This page collects the band gaps of 11 crystals that contain yttrium, as calculated with PBE in VASP 6.6.1. The geometries used here come from an earlier relaxation with r2SCAN. Unlike the other columns, the mean atomic mass comes straight from the formula rather than from the calculations.

| crystal | mean atomic mass (u) | band gap (eV) |
|---|---|---|
| Y3Sc4N7 (R3m) | 38.9 | 0.00 |
| YGa6InN8 (C2/m) | 45.9 | 0.00 |
| Y2O3 (Pn-3m) | 45.2 | 0.00 |
| YAl2N3 (P2_1/m) | 30.8 | 1.56 |
| YTaO4 (P-4m2) | 55.6 | 2.42 |
| Y3NbO7 (Cmcm) | 42.9 | 2.94 |
| YScO3 (I4/mcm) | 36.4 | 2.96 |
| La2YNbO7 (Ama2) | 52.0 | 3.04 |
| Na3YCl6 (Fm-3m) | 37.1 | 3.91 |
| LuYSi2O7 (C2) | 39.3 | 4.84 |
| Na3YCl6 (R-3) | 37.1 | 5.30 |

The 3 crystals that contain nitrogen have a mean band gap of 0.52 eV, compared with 3.18 eV for the rest. Across these crystals, the band gap and the mean atomic mass do not appear to be related in any obvious way.